The following table contains calculated formation energy and mean nearest-neighbour distance for 11 crystals of space group P3m1. The calculations used PBEsol as implemented in VASP 6.6.1. Values of the mean atomic mass were not calculated but follow from the composition stated in the formula. Some of the crystals considered exist only on paper, and calculations of this type do not show whether all of them can be produced.

| crystal | formation energy (eV/atom) | mean nearest-neighbour distance (Å) | mean atomic mass (u) |
|---|---|---|---|
| Ge3SnPb4 | 0.2933 | 2.715 | 145.7 |
| MgCd7Se2S6 | -0.6967 | 2.526 | 72.6 |
| PtTeO | -0.3013 | 2.404 | 112.9 |
| ZrHfCO | -1.8469 | 2.264 | 74.4 |
| AuBiO2 | -0.3587 | 2.221 | 109.5 |
| TiTaNb2N4 | -1.4392 | 2.165 | 58.8 |
| Al4Ga2As3N3 | -0.4007 | 2.082 | 42.8 |
| MgGeAsN | -0.3779 | 2.051 | 46.5 |
| Si5GeC4 | -0.0236 | 1.935 | 26.1 |
| HfSi7C8 | -0.1852 | 1.906 | 29.4 |
| MnMoH | 0.0144 | 1.906 | 50.6 |

The highest and lowest values of the formation energy are those of Ge3SnPb4 (0.2933 eV/atom) and ZrHfCO (-1.8469 eV/atom). Among the crystals listed, the formation energy gives no clear indication of the mean nearest-neighbour distance. The 3 crystals in the table that contain germanium differ in mean formation energy from the others: -0.0361 eV/atom compared with -0.6518 eV/atom.